For 21 crystals of space group Cm we calculated the minimum direct gap, formation energy and Debye temperature with PBEsol in VASP. The values are set out in the following table. The mean atomic mass is derived from the formula, not from the calculations.

| crystal | mean atomic mass (u) | minimum direct gap (eV) | formation energy (eV/atom) | elastic Debye temperature (K) |
|---|---|---|---|---|
| Cs2RbKS6 | 58 | 1.465 | -0.8564 | 173.0 |
| MgCd2Te2Se | 97 | 0.990 | -0.5952 | 173.6 |
| Mg2SeS | 40 | 2.753 | -1.3139 | 280.9 |
| Cs2IBrO6 | 57 | 3.082 | -0.9546 | 198.6 |
| MgGeO3 | 29 | 0.339 | -2.0466 | 539.9 |
| CaMg2ZnCd2Se6 | 71 | 1.441 | -0.9636 | 182.3 |
| ScAl3N4 | 23 | 3.741 | -1.5079 | 730.7 |
| Na2CdSnSe3S | 68 | 0.962 | -0.6862 | 121.4 |
| Zn6Te5Se | 92 | 1.047 | -0.4355 | 231.0 |
| Mg2ZnCdTe4 | 92 | 1.379 | -0.5896 | 179.3 |
| Y2ScInN4 | 49 | 1.288 | -1.3901 | 574.1 |
| Al4PN3 | 23 | 0.329 | -1.0077 | 725.0 |
| CdHgS2 | 94 | 0.234 | -0.3935 | 186.5 |
| AlGa2B3N6 | 24 | 3.679 | -0.7596 | 888.6 |
| Mg2ZnCdS4 | 44 | 2.080 | -1.0560 | 293.2 |
| Mg2BeCdS4 | 37 | 2.463 | -1.0721 | 329.6 |
| Al4GaAsP4 | 38 | 1.721 | -0.5099 | 469.0 |
| Al2InSbP2 | 59 | 0.999 | -0.2959 | 338.4 |
| CaMg2CdTe4 | 89 | 1.780 | -0.8168 | 132.1 |
| Zn5SeS4 | 53 | 1.809 | -0.7803 | 335.9 |
| Al4Sb3As | 69 | 0.759 | -0.1715 | 299.5 |

There is a general tendency for the Debye temperature to be lower where the mean atomic mass is higher. This does not hold for every pair. Zn6Te5Se has the higher mean atomic mass (92 u against 58 u for Cs2RbKS6), yet its Debye temperature is higher: 231.0 K against 173.0 K. AlGa2B3N6 shows the highest Debye temperature in the table, at 888.6 K, whilst Na2CdSnSe3S shows the lowest, at 121.4 K. For the 4 entries that contain nitrogen, the mean Debye temperature is 729.6 K. The remaining entries have a mean of 262.6 K.